Table of formation energy and mean nearest-neighbour distance for crystals that contain silicon

We calculated the formation energy and mean nearest-neighbour distance of 11 crystals that contain silicon with SevenNet-0. The calculations were run in SevenNet 0.13.0, and the results are collected in the table below. Unlike the other columns, the mean atomic mass was not calculated but simply taken from the formula.

| crystal | formation energy (eV/atom) | mean nearest-neighbour distance (Å) | mean atomic mass (u) |
|---|---|---|---|
| HfTiSi2O8 (Immm) | −2.88 | 1.840 | 34 |
| HfTaIn2Si2 (P-3m1) | 0.16 | 2.801 | 108 |
| VSi (rock salt) | −0.03 | 2.451 | 40 |
| HfVSi4 (Amm2) | −0.44 | 2.543 | 57 |
| Si5Sn2Pb (P-42m) | 0.29 | 2.499 | 73 |
| SnSiO4 (P-3m1) | −1.86 | 1.740 | 35 |
| Y4SiO8 (C2/m) | −3.22 | 2.044 | 39 |
| ZrVCoSi2 (I-4m2) | −0.71 | 2.464 | 51 |
| Si2GeN4 (P2_1/m) | −0.80 | 1.756 | 26 |
| Ni8Si3Ge5 (Pm) | −0.37 | 2.342 | 57 |
| Mg2SiGeSe6 (R3) | −0.54 | 2.526 | 62 |

The formation energy ranges from −3.22 eV/atom for Y4SiO8 to 0.29 eV/atom for Si5Sn2Pb. Broadly, the mean atomic mass follows the formation energy: a higher formation energy mostly goes with a higher mean atomic mass. VSi and Mg2SiGeSe6 show an exception. The formation energy is higher for VSi (−0.03 eV/atom, against −0.54 eV/atom for Mg2SiGeSe6), yet the mean atomic mass of VSi is lower: 40 u against 62 u. Si2GeN4 and Y4SiO8 likewise go against the tendency. Of the two, Si2GeN4 has the higher formation energy (−0.80 eV/atom, compared with −3.22 eV/atom for Y4SiO8), and still its mean atomic mass of 26 u is lower than the 39 u of Y4SiO8. For the 3 crystals that contain oxygen, the mean formation energy comes to −2.65 eV/atom. The remaining crystals give a mean of −0.30 eV/atom.